We calculated the volume per atom and density for 10 crystals of two elements using r2SCAN+D3(BJ) in GPAW 26.7.0, and the results are gathered in the table. No calculation is behind the mean atomic mass. It is fixed by the composition given in the formula.

```
crystal,structure,volume per atom (Å³),mean atomic mass (u),density (g/cm³)
InPd,rock salt,19.7,111,9.3
BaCu,rock salt,35.1,100,4.7
SbAs,R3m,25.6,98,6.4
CdSe,wurtzite,28.4,96,5.6
SnSe2,CdI2 type,26.4,92,5.8
MoS2,P-3m1,17.8,53,5.0
ZnS,wurtzite,19.1,49,4.2
GaN,wurtzite,11.6,42,6.0
MgB2,P6/mmm,9.4,15,2.7
CO2,I-42d,7.5,15,3.2
```

Crystals with a higher mean atomic mass tend to have a higher density as well, though the trend has exceptions. There are exceptions, BaCu among them. Its mean atomic mass (100 u) is higher than that of GaN (42 u), while its density (4.7 g/cm³) is lower than that of GaN (6.0 g/cm³). Although the atoms of BaCu are heavier than those of GaN, each takes more room (35.1 Å³ against 11.6 Å³). As density is mean atomic mass divided by volume per atom, this makes BaCu the less dense one. Of all entries, InPd has the highest density (9.3 g/cm³) and MgB2 has the lowest density (2.7 g/cm³).